Elastic constant C44 and elastic constant C12 of crystals of three elements

The table below gives the calculated elastic constant C44 and elastic constant C12 of 9 crystals of three elements, obtained with PET-MAD-S 1.6+D3(BJ) in UPET. Note on the columns: the mean atomic mass is taken from the formula, not calculated.

```json
[
  {"crystal": "CdPtBr6", "structure": "R-3m", "C44 (GPa)": 1.44, "C12 (GPa)": 6, "mean atomic mass (u)": 98.36},
  {"crystal": "ZnSnSe2", "structure": "R3m", "C44 (GPa)": 10.81, "C12 (GPa)": 26, "mean atomic mass (u)": 85.51},
  {"crystal": "MoSeS", "structure": "R3m", "C44 (GPa)": 17.95, "C12 (GPa)": 40, "mean atomic mass (u)": 68.99},
  {"crystal": "Al4SbAs3", "structure": "R3m", "C44 (GPa)": 32.51, "C12 (GPa)": 41, "mean atomic mass (u)": 56.81},
  {"crystal": "Zn3BeS4", "structure": "P3m1", "C44 (GPa)": 32.90, "C12 (GPa)": 59, "mean atomic mass (u)": 41.67},
  {"crystal": "Ca4CBr4", "structure": "I4/mmm", "C44 (GPa)": 34.04, "C12 (GPa)": 22, "mean atomic mass (u)": 54.66},
  {"crystal": "Al3As2P", "structure": "P3m1", "C44 (GPa)": 37.08, "C12 (GPa)": 45, "mean atomic mass (u)": 43.63},
  {"crystal": "AgNbO3", "structure": "Fd-3m", "C44 (GPa)": 54.44, "C12 (GPa)": 90, "mean atomic mass (u)": 49.75},
  {"crystal": "TaAgO3", "structure": "Fd-3m", "C44 (GPa)": 70.81, "C12 (GPa)": 94, "mean atomic mass (u)": 67.36}
]
```

Crystals with a higher elastic constant C44 tend to have a higher elastic constant C12 as well. Compare Ca4CBr4 and MoSeS: 34.04 GPa against 17.95 GPa for the elastic constant C44, but 22 GPa against 40 GPa for the elastic constant C12, so the elastic constant C12 of Ca4CBr4 is lower despite its higher elastic constant C44.